The table lists the volume per atom and formation energy of 9 crystals that contain tin, as calculated with PBEsol in GPAW 26.7.0.

| crystal | structure | volume per atom (Å³) | formation energy (eV/atom) |
|---|---|---|---|
| Al6AuSn | P4/nmm | 17.61 | −0.01 |
| InAg6Sn | P-6m2 | 17.93 | −0.06 |
| AuSn2Bi | P-3m1 | 26.95 | −0.07 |
| V2SiSnH2 | Pmm2 | 11.08 | −0.15 |
| Ge3SnSe4 | C2/m | 22.63 | −0.29 |
| CdSn3TeS3 | Pmm2 | 24.53 | −0.38 |
| SnPb4Se4S | C2/m | 27.28 | −0.52 |
| K2GeSnCl6 | P4/mmm | 30.12 | −1.35 |
| HfSiSn2O8 | R3m | 25.72 | −2.07 |

- Of all crystals in the table, HfSiSn2O8 has the lowest formation energy (−2.07 eV/atom) and Al6AuSn the highest (−0.01 eV/atom).
- When the crystals are compared by volume per atom, those with the larger values are mostly found to have a lower formation energy.
- This does not hold for every pair. InAg6Sn has a larger volume per atom than V2SiSnH2 (17.93 Å³ against 11.08 Å³), but a higher formation energy (−0.06 eV/atom against −0.15 eV/atom).